## Bulk modulus, minimum optical phonon frequency, Debye temperature and longitudinal speed of sound across crystals that contain tungsten

This table holds calculated values of the bulk modulus, minimum optical phonon frequency, Debye temperature and longitudinal speed of sound for 10 crystals that contain tungsten. The calculations were done in UPET 0.3.1 at the PET-OMat-S level.

```
crystal    structure  bulk modulus (GPa)  min. optical phonon at Γ (cm⁻¹)  elastic Debye temperature (K)  longitudinal speed of sound (km/s)
Ta3WO8          Cmmm                 219                           102.16                         451.99                                 6.0
VWC           Pna2_1                 279                           113.49                         500.23                                 6.3
Li4WO4          I4/m                  77                           188.03                         398.03                                 5.1
TaW3Mo          Fmm2                 264                            73.88                         338.39                                 5.0
Ir3WO8          P2/m                 254                            97.98                         432.00                                 5.9
Hf2W3Si10       C2/m                 172                            73.60                         467.04                                 5.9
NbCo6W        P4/mmm                 224                           135.36                         484.13                                 5.9
Ti3WO8          C2/m                 210                          -134.94                         573.39                                 7.5
W6C5            C2/m                 349                            96.20                         491.74                                 6.0
AgW3            Immm                 231                            83.84                         278.24                                 4.5
```

Li4WO4 has the highest minimum optical phonon frequency of the table, 188.03 cm⁻¹. At the other end is Ti3WO8, with -134.94 cm⁻¹. In this table, the Debye temperature and the minimum optical phonon frequency show no clear relation to each other. When reading the phonon table, keep in mind that a negative frequency is the usual way of writing an imaginary one. An imaginary frequency indicates that the structure, in this form, is not stable.